### Table of volume per atom and formation energy for crystals of space group Amm2

The volume per atom and formation energy given here for 7 crystals of space group Amm2 are calculated values (SevenNet-0, SevenNet). The mean atomic mass in the table is determined by the composition alone and is not an output of the calculations.

| crystal | volume per atom (Å³) | mean atomic mass (u) | formation energy (eV/atom) |
|---|---|---|---|
| TaNbVN3 | 10.47 | 61.14 | −0.94 |
| FeNiB2 | 7.98 | 34.04 | −0.31 |
| Sr2ScTaO6 | 13.69 | 49.71 | −3.19 |
| RbLaZrHfO6 | 14.59 | 59.01 | −3.23 |
| Ca8BiSb3O2 | 26.28 | 66.21 | −1.62 |
| Hf3Ti3Al2Ni | 18.03 | 87.97 | −0.32 |
| NaLiCl2O8 | 13.64 | 19.07 | −0.58 |

The largest volume per atom in the table is found for Ca8BiSb3O2, with 26.28 Å³. The smallest volume per atom is that of FeNiB2, with 7.98 Å³. In general, the mean atomic mass is higher where the volume per atom is larger.

Although the volume per atom of Sr2ScTaO6 (13.69 Å³) is larger than that of TaNbVN3 (10.47 Å³), the mean atomic mass of Sr2ScTaO6 (49.71 u) is lower than that of TaNbVN3 (61.14 u). The volume per atom is almost equal for Sr2ScTaO6 and NaLiCl2O8, at 13.69 Å³ and 13.64 Å³. The mean atomic mass, in contrast, is 49.71 u for Sr2ScTaO6 and 19.07 u for NaLiCl2O8.